# Crystals that contain titanium: maximum atomic spin moments from calculation

Using SCAN as implemented in VASP, we computed the maximum atomic spin moments of 19 crystals that contain titanium, and the table shows them side by side. These calculations start from structures that had already been relaxed with r2SCAN. Mean atomic masses are fixed by the formula alone and are not outputs of the calculations.

```
crystal      structure  mean atomic mass (u)  max. spin moment of an atom (μB)
TiCoF6           Fm-3m                    28                              2.79
Hf3Ti3Cr2N8       Immm                    56                              2.67
Ti2CrN3          P-3m1                    32                              2.62
TiTaNbVO8           Pm                    42                              2.13
TiAl3Co3Mo        R-3m                    50                              1.66
HfTi2MoO8         C2/m                    42                              1.53
Hf5TiCr2N8      I4/mmm                    72                              1.06
HfTiV2O8            P1                    38                              1.05
TiVO4            I-4m2                    27                              1.05
Hf2TiVO8          Pmm2                    49                              1.03
TiVO4             Pnc2                    27                              1.01
HfTi2VO8          C222                    38                              0.94
KHf2TiO6          Amm2                    54                              0.90
YSc2TiO6           R32                    32                              0.83
TiTaO4         P-42_1m                    49                              0.82
Ti2TaNbO8         Pmmm                    41                              0.53
Lu2TiNbO7           Cm                    55                              0.46
Ti3Cu4          I4/mmm                    57                              0.39
HfTi5Cr2N8      I4/mmm                    40                              0.38
```

As far as this table goes, maximum atomic spin moment and mean atomic mass appear unrelated. The largest maximum atomic spin moment in the table belongs to TiCoF6, at 2.79 μB, and the smallest maximum atomic spin moment to HfTi5Cr2N8, at 0.38 μB. With maximum atomic spin moments of 1.06 μB and 1.05 μB, Hf5TiCr2N8 and TiVO4 (I-4m2) are almost level in maximum atomic spin moment, but not in mean atomic mass, where they reach 72 u and 27 u.